# Calculated mean nearest-neighbour distance, band gap and density for crystals of space group I4/mcm that contain selenium

The mean nearest-neighbour distance, band gap and density of 13 crystals of space group I4/mcm that contain selenium follow. They were calculated with VASP 6.6.1, using r2SCAN. Unlike the other columns, the mean atomic mass follows from the formula.

| crystal | mean nearest-neighbour distance (Å) | band gap (eV) | mean atomic mass (u) | density (g/cm³) |
|---|---|---|---|---|
| HgPbSe2 | 2.86 | 0.38 | 141 | 9.1 |
| GaSe | 2.60 | 0.28 | 74 | 5.2 |
| AlSe | 2.55 | 0.00 | 53 | 3.7 |
| ZnPbSe2 | 2.69 | 0.00 | 108 | 7.6 |
| AlGaSe2 | 2.57 | 0.32 | 64 | 4.4 |
| GaInSe2 | 2.62 | 0.00 | 86 | 5.5 |
| InAuSe2 | 2.76 | 0.00 | 117 | 8.3 |
| InAgSe2 | 2.76 | 0.21 | 95 | 6.6 |
| InSe | 2.82 | 0.23 | 97 | 5.7 |
| GaHgSe2 | 2.58 | 0.00 | 107 | 7.2 |
| MgPbSe2 | 2.77 | 0.34 | 97 | 6.6 |
| TlBiSe2 | 3.01 | 0.47 | 143 | 7.7 |
| InTlSe2 | 2.83 | 1.04 | 119 | 6.9 |

TlBiSe2 has the largest mean nearest-neighbour distance in the table, 3.01 Å. AlSe has the smallest mean nearest-neighbour distance, 2.55 Å. The mean nearest-neighbour distance and the mean atomic mass tend to rise together. A larger mean nearest-neighbour distance usually comes with a higher mean atomic mass. Compare InAgSe2 and GaHgSe2. The mean nearest-neighbour distance of InAgSe2 is larger: 2.76 Å against 2.58 Å. But its mean atomic mass is lower: 95 u against 107 u. InSe is also an exception. Its mean nearest-neighbour distance is larger than that of ZnPbSe2, 2.82 Å against 2.69 Å. Yet its mean atomic mass is lower: 97 u against 108 u. The mean nearest-neighbour distance is almost equal for AlGaSe2 (2.57 Å) and GaHgSe2 (2.58 Å). The mean atomic mass is not: 64 u against 107 u. One element moves down its group in the series AlSe 2.55 Å, GaSe 2.60 Å, InSe 2.82 Å. The mean nearest-neighbour distance increases at every step.